Using PET-OMAD-S in UPET, we computed the bulk modulus and mean nearest-neighbour distance of 8 crystals that contain mercury. The table summarizes these results.

\begin{tabular}{lrrr}
\hline
crystal & structure & bulk modulus (GPa) & mean nearest-neighbour distance (Å) \\
\hline
Zn7HgTe2Se6 & Amm2 & 57 & 2.47 \\
ZnCu4HgSi2Se8 & C2 & 68 & 2.36 \\
ZnHg3S4 & Cm & 61 & 2.43 \\
HgF2 & fluorite & 105 & 2.40 \\
Hg3PbSe4 & P-43m & 45 & 2.70 \\
Hg2GeSe4 & Aem2 & 33 & 2.48 \\
Mg2HgSe2S & Cmc2\_1 & 49 & 2.50 \\
Hg5Te4S & Imm2 & 42 & 2.70 \\
\hline
\end{tabular}

Crystals with a higher bulk modulus tend to have a smaller mean nearest-neighbour distance. The trend is not strict. Hg3PbSe4 and Hg2GeSe4 form an exception. Hg3PbSe4 leads in bulk modulus, with 45 GPa against 33 GPa. Its mean nearest-neighbour distance is larger nonetheless, with 2.70 Å against 2.48 Å.

Whether every crystal here can be made is not settled by such calculations. Some of them are known only on paper.